# Crystals of two elements: formation energy and density of states near the Fermi level

Below are formation energy and density of states near the Fermi level for 10 crystals of two elements. They come from calculations with PBEsol, carried out in GPAW. The mean atomic masses were worked out from the formulas alone.

\begin{tabular}{lrrrr}
\hline
crystal & structure & formation energy (eV/atom) & DOS within 0.2 eV of the Fermi level (states/eV per atom) & mean atomic mass (u) \\
\hline
V3Zn & Pmm2 & 0.11 & 1.217 & 54.55 \\
Mo3C2 & P6\_3/mmc & 0.09 & 0.582 & 62.37 \\
Co4Rh & Immm & 0.06 & 1.288 & 67.73 \\
Nb2Cu3 & P4/nmm & 0.06 & 0.819 & 75.29 \\
AuSn & R-3m & -0.17 & 0.412 & 157.84 \\
CsN2 & I4/mmm & -0.22 & 0.614 & 53.64 \\
NaSb & P4/mmm & -0.31 & 0.303 & 72.38 \\
Ta2S5 & Cmmm & -0.67 & 0.535 & 74.60 \\
ZrH2 & fluorite & -0.67 & 0.454 & 31.08 \\
Nb4N3 & I4/mmm & -1.20 & 0.403 & 59.09 \\
\hline
\end{tabular}

There is a tendency for density of states near the Fermi level and formation energy to go up together, with some exceptions. Ta2S5 and AuSn go against this tendency. Ta2S5 has the higher density of states near the Fermi level (0.535 states/eV per atom against 0.412 states/eV per atom), yet its formation energy is lower (-0.67 eV/atom against -0.17 eV/atom).